Below are 8 crystals of space group P2_1/m that contain germanium. We calculated their band gap, lattice parameter a and lattice parameter b with r2SCAN+rVV10, using the unnamed code. The column with mean atomic mass is not a result of the calculations. It follows directly from the formula.

```
crystal,band gap (eV),a (Å),mean atomic mass (u),b (Å)
Ge2SeS,1.21,4.4950,64,3.71
GePbSe2,0.31,4.3665,109,4.09
GeSnSe2,0.85,4.5566,87,3.97
NiPtSiGe,0.00,5.3200,89,3.53
Ni2SiGe,0.00,5.1721,55,3.40
Ge2TeS,0.28,4.4437,76,3.92
Pt2SiGe,0.00,5.6712,123,3.64
NiPdSiGe,0.00,5.4134,66,3.43
```

Group the crystals by whether they contain selenium. The 3 that do have a mean band gap of 0.79 eV. Those that do not have a mean of 0.06 eV. As a rule, a larger lattice parameter b comes with a larger band gap. There may be exceptions. Not all crystals follow it. GePbSe2 has a larger lattice parameter b than Ge2SeS, 4.09 Å versus 3.71 Å. Its band gap, however, is smaller: 0.31 eV versus 1.21 eV.